**Calculated substitution energy, maximum gap near the Fermi level and change in volume per atom of boron-doped crystals**

The table contains 10 boron-doped crystals. For each crystal it shows the substitution energy, maximum gap near the Fermi level and change in volume per atom, calculated with LDA in CP2K 2026.2.

```
crystal,crystal structure,defect,substitution energy (eV),max. gap near the Fermi level (eV),change in volume (%)
Cu2HgSiSe4,I-4,"B-doped, cell of 32 atoms",1.151,0.237,-2.480
Si5Ge3,P3m1,"B-doped, cell of 32 atoms",0.789,0.248,-2.682
Si4Ge3,Imm2,"B-doped, cell of 28 atoms",0.862,0.254,-3.186
Si2GeSn,R3m,"B-doped, cell of 28 atoms",0.667,0.280,-3.031
SiGe,I-4m2,"B-doped, cell of 30 atoms",0.844,0.345,-2.934
Si3Ge,P2/m,"B-doped, cell of 32 atoms",0.767,0.348,-2.808
Si13Sn,R3,"B-doped, cell of 28 atoms",0.817,0.353,-3.121
Si7Ge6C,R3,"B-doped, cell of 28 atoms",0.780,0.470,-2.775
SiC,P6_3mc,"B-doped, cell of 32 atoms",2.101,1.556,1.382
Al5InN6,Cm,"B-doped, cell of 24 atoms",2.869,2.725,-3.587
```

Of all crystals in the table, B-doped SiC has the largest change in volume per atom and B-doped Al5InN6 the smallest. There is no clear trend linking the change in volume per atom to the maximum gap near the Fermi level in this set of crystals.